Films with (010) faces that contain oxygen: mean nearest-neighbour distance and minimum direct gap

The mean nearest-neighbour distance and minimum direct gap below are computed values. We got them with r2SCAN in VASP 6.6.1, for 16 films with (010) faces that contain oxygen.

| crystal | crystal structure | film | mean nearest-neighbour distance (Å) | minimum direct gap (eV) |
|---|---|---|---|---|
| NaNO2(010) | Imm2 | 5.4 Å | 1.518 | 2.9 |
| SiO2(010) | Cc | 13.1 Å | 1.581 | 2.3 |
| V2O5(010) | Pmmn | 17.4 Å | 1.698 | 1.7 |
| Na2SeO4(010) | Fddd | 10.4 Å | 1.837 | 4.1 |
| TaNbO5(010) | P2_1/m | 3.8 Å | 1.850 | 3.3 |
| ZrTiO4(010) | P2_1/m | 5.8 Å | 1.860 | 4.5 |
| ZnWO4(010) | P2/c | 11.4 Å | 1.865 | 3.6 |
| Nb2O5(010) | Pmmn | 6.5 Å | 1.866 | 3.2 |
| HfGeO4(010) | Cmmm | 6.6 Å | 1.898 | 2.7 |
| GeSnO4(010) | Cmmm | 13.3 Å | 1.927 | 1.6 |
| YNbO4(010) | Imm2 | 6.6 Å | 1.931 | 4.7 |
| CaAl2O4(010) | P2_1/m | 9.4 Å | 1.934 | 4.6 |
| ScTaO4(010) | P-1 | 5.1 Å | 1.938 | 3.1 |
| ZnCdO2(010) | Cm | 6.8 Å | 1.972 | 1.2 |
| Mg5ZnO6(010) | Cmmm | 12.7 Å | 2.092 | 4.1 |
| RbO(010) | Immm | 11.9 Å | 2.142 | 1.7 |

The mean nearest-neighbour distance runs from 1.518 Å for NaNO2(010) up to 2.142 Å for RbO(010). Sort by the mean nearest-neighbour distance and look at the minimum direct gap. It jumps around. No clear relation. GeSnO4(010) and CaAl2O4(010) have nearly equal mean nearest-neighbour distances, 1.927 Å and 1.934 Å. Their minimum direct gaps differ clearly, 1.6 eV and 4.6 eV.